Point defects in crystals that contain silver: calculated outward shift of the neighbours and defect formation energy

For 12 point defects in crystals that contain silver, the outward shift of the neighbours and defect formation energy were calculated with r2SCAN in VASP 6.6.1 and are given in the table.

| crystal | crystal structure | defect | mean outward shift of neighbours (Å) | defect formation energy (eV) |
|---|---|---|---|---|
| YAg | CsCl type | Y vacancy, cell of 31 atoms | 0.147 | 1.461 |
| Ag12Sn3Sb | Pmm2 | Sn-on-Ag antisite (site 5 of 8), cell of 32 atoms | 0.066 | 0.863 |
| Cs2AgBiF6 | Fm-3m | Ag-on-Cs antisite, cell of 30 atoms | 0.010 | 4.346 |
| AgAu3 | Cu3Au type | Au-on-Ag antisite, cell of 32 atoms | 0.006 | 0.305 |
| Mg14AgSb | P-6m2 | Sb-on-Mg antisite (next to 2 Ag and 10 Mg), cell of 32 atoms | 0.005 | -0.364 |
| InAg9AuSn | P4mm | Au-on-Ag antisite (next to 8 Ag, 2 Au and 2 Sn), cell of 24 atoms | 0.000 | -0.147 |
| Ta2Cu3Ag | P3m1 | Ag-on-Ta antisite (next to 6 Cu and 6 Ta), cell of 24 atoms | -0.002 | 0.639 |
| NaAg2 | cubic Laves | Na vacancy, cell of 23 atoms | -0.026 | 0.924 |
| LiInAg2 | Heusler | Li vacancy, cell of 31 atoms | -0.045 | 1.461 |
| AlAg | Pm | Ag vacancy (site 4 of 4), cell of 31 atoms | -0.049 | 0.483 |
| Ag3AsS4 | P-43m | As-on-S antisite, cell of 32 atoms | -0.071 | 1.259 |
| InAgSe2 | I-42d | In vacancy, cell of 31 atoms | -0.161 | 3.986 |

Of all entries, the Y vacancy in YAg has the largest outward shift of the neighbours (0.147 Å) and the In vacancy in InAgSe2 the smallest outward shift of the neighbours (-0.161 Å). Within this table, the outward shift of the neighbours cannot be read from the defect formation energy.

The defects considered here are neutral. Defect energies are given for exchange of atoms with the pure elements.